# Mean nearest-neighbour distance and density of crystals of space group C2/m

The table below lists mean nearest-neighbour distance and density for 13 crystals of space group C2/m, calculated with PET-OMat-S+D3(BJ) in UPET. Mean atomic mass comes from the formula alone, not from the calculations.

<table>
<tr><th>crystal</th><th>mean nearest-neighbour distance (Å)</th><th>density (g/cm³)</th><th>mean atomic mass (u)</th></tr>
<tr><td>Li2AlCoO4</td><td>1.939</td><td>4.299</td><td>20</td></tr>
<tr><td>LuAlO3</td><td>1.948</td><td>7.394</td><td>50</td></tr>
<tr><td>SnO2</td><td>2.008</td><td>5.807</td><td>50</td></tr>
<tr><td>Hf2N2O</td><td>2.115</td><td>11.352</td><td>80</td></tr>
<tr><td>GeSn2Se6</td><td>2.654</td><td>5.961</td><td>87</td></tr>
<tr><td>Sn3Se4S2</td><td>2.657</td><td>5.484</td><td>82</td></tr>
<tr><td>AuBiCl4</td><td>2.688</td><td>5.200</td><td>91</td></tr>
<tr><td>Sb2As2Te3Se2S</td><td>2.729</td><td>6.054</td><td>97</td></tr>
<tr><td>BiCl3</td><td>2.735</td><td>4.182</td><td>79</td></tr>
<tr><td>Ag2BiSbS4</td><td>2.742</td><td>6.666</td><td>84</td></tr>
<tr><td>BiBr3</td><td>2.883</td><td>5.261</td><td>112</td></tr>
<tr><td>Bi4AsTe4I</td><td>3.050</td><td>7.783</td><td>155</td></tr>
<tr><td>BiI3</td><td>3.087</td><td>5.766</td><td>147</td></tr>
</table>

Mean nearest-neighbour distance tends to follow mean atomic mass: the entries with a higher mean atomic mass mostly show a larger mean nearest-neighbour distance. The tendency breaks for GeSn2Se6 and BiCl3. Although the mean atomic mass of GeSn2Se6 (87 u) is higher than that of BiCl3 (79 u), the mean nearest-neighbour distance of GeSn2Se6 (2.654 Å) is smaller than that of BiCl3 (2.735 Å).